## Computed product of resistivity and mean free path and Drude plasma energy for crystals of the CsCl type

What follows is a table of 18 crystals of the CsCl type with their product of resistivity and mean free path and Drude plasma energy, each value calculated with PBE in FLEUR MaX-R8.1.

| crystal | resistivity × mean free path (×10⁻¹⁶ Ω m²) | Drude plasma energy (eV) |
|---|---|---|
| YZn | 10.90 | 4.15 |
| CaPd | 16.85 | 4.67 |
| LuHg | 12.15 | 5.13 |
| CuPd | 9.39 | 5.70 |
| RuSi | 16.93 | 5.73 |
| LuAu | 11.77 | 5.76 |
| FeMo | 7.54 | 5.77 |
| AuW | 6.14 | 5.90 |
| OsSi | 15.14 | 6.24 |
| BePd | 7.84 | 7.05 |
| WMo | 7.31 | 7.36 |
| MgPd | 8.14 | 7.56 |
| AlRu | 5.63 | 7.69 |
| TaMo | 6.92 | 7.87 |
| MgAg | 9.33 | 8.39 |
| TaNb | 4.11 | 8.87 |
| CdAg | 9.31 | 8.95 |
| ZnCu | 7.26 | 9.56 |

The Drude plasma energy tends to move opposite to the product of resistivity and mean free path, in the sense that crystals whose product of resistivity and mean free path is larger mostly have a lower Drude plasma energy. An example that does not follow the pattern is MgAg, whose product of resistivity and mean free path of 9.33 ×10⁻¹⁶ Ω m² exceeds the 6.14 ×10⁻¹⁶ Ω m² of AuW, while the Drude plasma energy of MgAg (8.39 eV) is higher than that of AuW (5.90 eV). I also found RuSi and YZn running the other way. The product of resistivity and mean free path of RuSi is larger than that of YZn, 16.93 ×10⁻¹⁶ Ω m² versus 10.90 ×10⁻¹⁶ Ω m², and yet the Drude plasma energy of RuSi is higher, at 5.73 eV versus 4.15 eV. The largest product of resistivity and mean free path belongs to RuSi and the smallest product of resistivity and mean free path belongs to TaNb, with values of 16.93 ×10⁻¹⁶ Ω m² and 4.11 ×10⁻¹⁶ Ω m².